Calculated work function and density of states near the Fermi level of films that contain carbon

The table gives the work function and density of states near the Fermi level calculated for 8 films that contain carbon. The calculations were performed with VASP at the LDA level. The structures used here were obtained from a preceding relaxation with PBEsol.

\begin{tabular}{lrrrr}
\hline
crystal & crystal structure & film & work function (eV) & DOS within 0.2 eV of the Fermi level (states/eV per atom) \\
\hline
TiNb2CN2(010) & Imm2 & 8.7 Å & 3.41 & 0.473 \\
Ta6Nb4C5(11-20) & – & 8 Å, Nb at the surface & 3.70 & 0.618 \\
ZnSnTeC(11-20) & R3m & 5.6 Å & 4.29 & 0.241 \\
HfC(001) & rock salt & 11.5 Å & 4.53 & 0.153 \\
MoC(11-20) & – & 7 Å, C at the surface & 4.56 & 0.461 \\
Zr3CN(0001) & R-3 & 21.1 Å & 4.84 & 0.702 \\
Mo5Si2C3(11-20) & – & 7 Å, Si at the surface & 4.98 & 0.600 \\
SnGeSiC(11-20) & P3m1 & 5.6 Å & 5.17 & 0.356 \\
\hline
\end{tabular}

The work function does not vary in any systematic way with the density of states near the Fermi level for these crystals.